We calculated the mean nearest-neighbour distance and density of 13 crystals of space group P4/nmm with r2SCAN in the unnamed code and list the results below. The mean atomic mass requires no calculation, since the formula alone fixes it.

| crystal | mean atomic mass (u) | mean nearest-neighbour distance (Å) | density (g/cm³) |
|---|---|---|---|
| CoNiSi4 | 38 | 2.2912 | 5.03 |
| CaGaN | 41 | 2.0309 | 4.32 |
| Al4CuRu | 45 | 2.5027 | 4.66 |
| Sr2FeCuSO3 | 47 | 2.1944 | 5.24 |
| AlAg | 67 | 2.8164 | 6.78 |
| ZrHfC2 | 73 | 2.3209 | 9.54 |
| ZrCoAs | 75 | 2.5734 | 7.03 |
| NiRhAs | 79 | 2.3609 | 10.01 |
| RbCuAgBr4 | 82 | 2.6887 | 3.90 |
| YScSb | 85 | 3.0891 | 5.52 |
| CsSnP | 94 | 2.7328 | 3.75 |
| La2SbTe3 | 130 | 3.2559 | 6.77 |
| CuPbTe2 | 131 | 2.7392 | 7.45 |

The mean nearest-neighbour distance ranges from 2.0309 Å for CaGaN to 3.2559 Å for La2SbTe3. Crystals with a larger mean nearest-neighbour distance tend to have a higher mean atomic mass as well. Compared with NiRhAs, AlAg has a larger mean nearest-neighbour distance (2.8164 Å against 2.3609 Å) but a lower mean atomic mass (67 u against 79 u), contrary to the trend. Another counterexample concerns Al4CuRu and ZrHfC2. Although Al4CuRu has the larger mean nearest-neighbour distance of the two (2.5027 Å versus 2.3209 Å), its mean atomic mass is lower (45 u versus 73 u).